LAMMPS 22 Jul 2025 was used with EAM for all entries. The table holds Poisson's ratio and bulk modulus. It covers 12 crystals that contain copper.

| crystal | Poisson's ratio | bulk modulus (GPa) |
|---|---|---|
| Cu7Pd (Fm-3m) | 0.37 | 125.60 |
| Co3Cu5 (P-6m2) | 0.43 | 131.92 |
| CoCu2 (CdI2 type) | 0.32 | 133.24 |
| NiCu6Pt (P4/mmm) | 0.32 | 147.05 |
| CuAg6Pt7 (Amm2) | 0.35 | 150.05 |
| Co3Cu (C2/m) | 0.33 | 165.62 |
| Co6CuPd (Pmm2) | 0.35 | 167.87 |
| TaCoCu (Imma) | 0.33 | 174.95 |
| CuPd3 (I4/mmm) | 0.37 | 178.95 |
| Co2CuPt (Cm) | 0.36 | 181.55 |
| Ti2CuMo9 (C2/m) | 0.28 | 197.88 |
| CuPt3 (Cu3Au type) | 0.37 | 262.77 |

There is no clear trend between the Poisson's ratio and the bulk modulus. High and low values are mixed. CuPt3 has the highest bulk modulus in the table, at 262.77 GPa. Cu7Pd has the lowest, at 125.60 GPa.